The heat capacity at 300 K and mean nearest-neighbour distance of 17 crystals that contain oxygen were computed with Quantum ESPRESSO, using PBEsol, and are shown in the following table.

```json
[
  {"crystal": "Rb2O (antifluorite)", "isobaric heat capacity at 300 K (J/(K·mol of atoms))": 25.7, "mean nearest-neighbour distance (Å)": 2.90},
  {"crystal": "RbTlO2 (R-3m)", "isobaric heat capacity at 300 K (J/(K·mol of atoms))": 23.0, "mean nearest-neighbour distance (Å)": 2.45},
  {"crystal": "KTlO2 (R-3m)", "isobaric heat capacity at 300 K (J/(K·mol of atoms))": 22.7, "mean nearest-neighbour distance (Å)": 2.42},
  {"crystal": "La2O3 (R-3c)", "isobaric heat capacity at 300 K (J/(K·mol of atoms))": 21.9, "mean nearest-neighbour distance (Å)": 2.39},
  {"crystal": "NaIO4 (I4_1/a)", "isobaric heat capacity at 300 K (J/(K·mol of atoms))": 20.6, "mean nearest-neighbour distance (Å)": 1.92},
  {"crystal": "MgZnO2 (P4/mmm)", "isobaric heat capacity at 300 K (J/(K·mol of atoms))": 20.6, "mean nearest-neighbour distance (Å)": 2.12},
  {"crystal": "BaTiO3 (R3m)", "isobaric heat capacity at 300 K (J/(K·mol of atoms))": 20.4, "mean nearest-neighbour distance (Å)": 2.06},
  {"crystal": "Sr2VAlO6 (Fm-3m)", "isobaric heat capacity at 300 K (J/(K·mol of atoms))": 19.6, "mean nearest-neighbour distance (Å)": 2.04},
  {"crystal": "SrMoO4 (I4_1/a)", "isobaric heat capacity at 300 K (J/(K·mol of atoms))": 19.4, "mean nearest-neighbour distance (Å)": 1.91},
  {"crystal": "CaCrO4 (I4_1/amd)", "isobaric heat capacity at 300 K (J/(K·mol of atoms))": 18.5, "mean nearest-neighbour distance (Å)": 1.77},
  {"crystal": "RuO2 (rutile)", "isobaric heat capacity at 300 K (J/(K·mol of atoms))": 18.4, "mean nearest-neighbour distance (Å)": 1.93},
  {"crystal": "HfGeO4 (I4_1/a)", "isobaric heat capacity at 300 K (J/(K·mol of atoms))": 18.1, "mean nearest-neighbour distance (Å)": 1.84},
  {"crystal": "ZrHfGe2O8 (I-4)", "isobaric heat capacity at 300 K (J/(K·mol of atoms))": 18.1, "mean nearest-neighbour distance (Å)": 1.84},
  {"crystal": "AlCuO2 (P6_3/mmc)", "isobaric heat capacity at 300 K (J/(K·mol of atoms))": 17.8, "mean nearest-neighbour distance (Å)": 1.87},
  {"crystal": "GeO2 (I-42d)", "isobaric heat capacity at 300 K (J/(K·mol of atoms))": 17.8, "mean nearest-neighbour distance (Å)": 1.76},
  {"crystal": "CdSO4 (I-4)", "isobaric heat capacity at 300 K (J/(K·mol of atoms))": 17.0, "mean nearest-neighbour distance (Å)": 1.60},
  {"crystal": "ZnCO3 (R-3c)", "isobaric heat capacity at 300 K (J/(K·mol of atoms))": 16.0, "mean nearest-neighbour distance (Å)": 1.45}
]
```

There is a tendency for the mean nearest-neighbour distance to be larger when the heat capacity at 300 K is higher. One exception is CaCrO4. Its heat capacity at 300 K is higher than that of AlCuO2 (18.5 J/(K·mol of atoms) against 17.8 J/(K·mol of atoms)), and still its mean nearest-neighbour distance, at 1.77 Å, is smaller than that of AlCuO2, at 1.87 Å. Likewise, NaIO4 does not follow the tendency when set beside Sr2VAlO6. Although NaIO4 has a higher heat capacity at 300 K than Sr2VAlO6 (20.6 J/(K·mol of atoms) and 19.6 J/(K·mol of atoms)), its mean nearest-neighbour distance is smaller, at 1.92 Å against 2.04 Å for Sr2VAlO6. The heat capacity at 300 K ranges from 16.0 J/(K·mol of atoms) for ZnCO3 to 25.7 J/(K·mol of atoms) for Rb2O.